Below are the density, mean nearest-neighbour distance and lattice parameter c of 17 crystals of the WC type. They were calculated, not measured. The method was SevenNet-l3i5, and the program was SevenNet. The mean atomic mass was taken from the formula. The calculations do not affect it.

| crystal | density (g/cm³) | mean atomic mass (u) | mean nearest-neighbour distance (Å) | c (Å) |
|---|---|---|---|---|
| GaP | 4.840 | 50 | 2.5928 | 3.22 |
| InP | 5.455 | 73 | 2.8154 | 3.45 |
| TiCu | 6.204 | 56 | 2.7568 | 4.49 |
| CrC | 6.383 | 32 | 2.0406 | 2.62 |
| LiRh | 6.718 | 55 | 2.6761 | 4.38 |
| MoP | 7.219 | 63 | 2.4636 | 3.19 |
| ZrTe | 7.434 | 109 | 2.9372 | 3.90 |
| InN | 7.805 | 64 | 2.3997 | 2.98 |
| MoC | 8.546 | 54 | 2.2037 | 2.83 |
| NiCu | 9.031 | 61 | 2.5002 | 4.15 |
| CuRu | 10.221 | 82 | 2.6626 | 4.36 |
| NiPd | 10.230 | 83 | 2.6273 | 4.22 |
| RuMo | 10.956 | 99 | 2.7472 | 4.46 |
| WP | 12.330 | 107 | 2.4566 | 3.19 |
| CuPt | 15.308 | 129 | 2.6693 | 4.29 |
| WC | 15.345 | 98 | 2.2122 | 2.85 |
| PtMo | 15.506 | 146 | 2.7843 | 4.51 |

Where the lattice parameter c is larger, the mean nearest-neighbour distance is mostly larger too. Compare LiRh with ZrTe. LiRh has the larger lattice parameter c of the two, 4.38 Å against 3.90 Å. Its mean nearest-neighbour distance is still smaller, 2.6761 Å against 2.9372 Å. This pair is an exception. Split the table into the 3 crystals that contain carbon and the others. The mean lattice parameter c is 2.77 Å in the first group. It is 3.91 Å in the second.